# Density and mean nearest-neighbour distance of crystals of four elements

The density and mean nearest-neighbour distance of 13 crystals of four elements are shown below. They were computed with Quantum ESPRESSO 7.5 at the PBEsol level.

```json
[
  {"crystal": "Y2Tl2Te3S", "structure": "Cm", "density (g/cm³)": 6.8, "mean nearest-neighbour distance (Å)": 2.984},
  {"crystal": "CaZnTeSe", "structure": "R3m", "density (g/cm³)": 4.1, "mean nearest-neighbour distance (Å)": 2.585},
  {"crystal": "MgAg2GeSe4", "structure": "I-42m", "density (g/cm³)": 5.2, "mean nearest-neighbour distance (Å)": 2.469},
  {"crystal": "HfCoNiSi2", "structure": "F222", "density (g/cm³)": 8.9, "mean nearest-neighbour distance (Å)": 2.344},
  {"crystal": "Ni2PdPtSi4", "structure": "Pm", "density (g/cm³)": 8.3, "mean nearest-neighbour distance (Å)": 2.320},
  {"crystal": "Ga2InB2As5", "structure": "I-4m2", "density (g/cm³)": 5.5, "mean nearest-neighbour distance (Å)": 2.282},
  {"crystal": "YSc2InN4", "structure": "C2/m", "density (g/cm³)": 5.9, "mean nearest-neighbour distance (Å)": 2.269},
  {"crystal": "Zr4Nb2C3N3", "structure": "P3m1", "density (g/cm³)": 7.4, "mean nearest-neighbour distance (Å)": 2.256},
  {"crystal": "Sr2TiPbO6", "structure": "I4/m", "density (g/cm³)": 6.7, "mean nearest-neighbour distance (Å)": 2.094},
  {"crystal": "BaNbAl2O6", "structure": "I-42m", "density (g/cm³)": 6.0, "mean nearest-neighbour distance (Å)": 2.015},
  {"crystal": "TiSiPb2O6", "structure": "Fm-3m", "density (g/cm³)": 8.8, "mean nearest-neighbour distance (Å)": 2.013},
  {"crystal": "V2W2BC3", "structure": "Cm", "density (g/cm³)": 11.5, "mean nearest-neighbour distance (Å)": 1.992},
  {"crystal": "ScAl2GaO6", "structure": "P-3m1", "density (g/cm³)": 4.4, "mean nearest-neighbour distance (Å)": 1.903}
]
```

No clear link between the density and the mean nearest-neighbour distance appears in these data. The table holds 3 crystals that contain silicon. The mean density is 8.7 g/cm³ for these and 6.3 g/cm³ for the rest.